### Crystals of space group Cm and their calculated density and volume per atom

The following table gives density and volume per atom for 7 crystals of space group Cm. The values were obtained from SevenNet-l3i5 calculations performed with SevenNet 0.13.0. Mean atomic mass is included as a quantity fixed by the formula, independent of the calculations.

```
crystal	density (g/cm³)	mean atomic mass (u)	volume per atom (Å³)
LuZrAu3Pt	14.953	175.4	19.474
ZnNiAgPd	9.577	84.6	14.667
AlIn3N4	6.075	53.4	14.605
In2SiSnO7	5.327	44.4	13.842
GaInN2	6.382	53.1	13.827
Nb3W3C5	11.422	80.9	11.766
GaAlN2	4.634	31.2	11.172
```

Crystals with a larger volume per atom tend to have a higher mean atomic mass as well. The tendency does not hold for In2SiSnO7 compared with Nb3W3C5. Although the volume per atom of In2SiSnO7 is larger, 13.842 Å³ as opposed to 11.766 Å³, its mean atomic mass of 44.4 u is lower than the 80.9 u of Nb3W3C5.